This entry collects calculated values of the maximum atomic spin moment, distance to the site's neighbours and maximum gap near the Fermi level for 7 point defects in crystals that contain boron. All calculations were carried out in the unnamed code at the HSE06 level.

```
crystal	crystal structure	defect	max. spin moment of an atom (μB)	mean distance to neighbours (Å)	max. gap near the Fermi level (eV)
InAg2BSe4	I-4	Ti-doped, cell of 32 atoms	0.887	2.49	1.6
BN	wurtzite	Ni-doped, cell of 72 atoms	1.720	1.79	3.2
B	R-3m	2.08% Be	0.249	1.84	1.0
CuBC4N4	P-43m	Se-doped, cell of 40 atoms	0.338	2.57	2.6
BaGeB2O6	R-3	P-doped, cell of 40 atoms	0.305	1.88	2.6
KZn2BBr2O3	R32	As-doped, cell of 36 atoms	0.252	2.03	1.9
Mg3BN3	P6_3/mmc	16.7% Ge	0.189	1.76	1.2
```

Of all entries, the maximum atomic spin moment is largest for Ni-doped BN and smallest for Mg3BN3 with 16.7% Ge, the values being 1.720 μB and 0.189 μB respectively. The maximum gap near the Fermi level and the maximum atomic spin moment tend to increase together: where the maximum gap near the Fermi level is larger, the maximum atomic spin moment is mostly larger too. P-doped BaGeB2O6 and Ti-doped InAg2BSe4 illustrate that the relation is not strict: P-doped BaGeB2O6 has the larger maximum gap near the Fermi level of the two (2.6 eV against 1.6 eV), yet the smaller maximum atomic spin moment (0.305 μB against 0.887 μB).